The table below holds the lattice parameter a and band gap of 10 crystals of space group Fm-3m that contain oxygen. All values were calculated with PBEsol in Quantum ESPRESSO.

| crystal | a (Å) | band gap (eV) |
|---|---|---|
| Sr2NbPbO6 | 8.41 | 0.000 |
| ZrNbPb2O6 | 8.18 | 0.000 |
| Ba2TiNbO6 | 8.06 | 0.000 |
| ZrTiPb2O6 | 8.05 | 2.361 |
| ZrTiSn2O6 | 8.02 | 1.705 |
| TiSnPb2O6 | 7.99 | 2.595 |
| NaNb2BiO6 | 7.98 | 0.000 |
| Ba2TaAlO6 | 7.94 | 3.655 |
| ZrTiGe2O6 | 7.92 | 1.667 |
| Sr2HfGeO6 | 7.87 | 4.637 |

A larger band gap mostly goes with a smaller lattice parameter a. A counterexample is ZrTiPb2O6, whose band gap of 2.361 eV is larger than the 0.000 eV of NaNb2BiO6, while its lattice parameter a, 8.05 Å, is larger than the 7.98 Å found for NaNb2BiO6. A further exception is TiSnPb2O6. Its band gap of 2.595 eV is larger than that of ZrTiGe2O6 (1.667 eV), yet its lattice parameter a of 7.99 Å is larger than the 7.92 Å of ZrTiGe2O6. In the table, the largest lattice parameter a belongs to Sr2NbPbO6 (8.41 Å) and the smallest lattice parameter a to Sr2HfGeO6 (7.87 Å).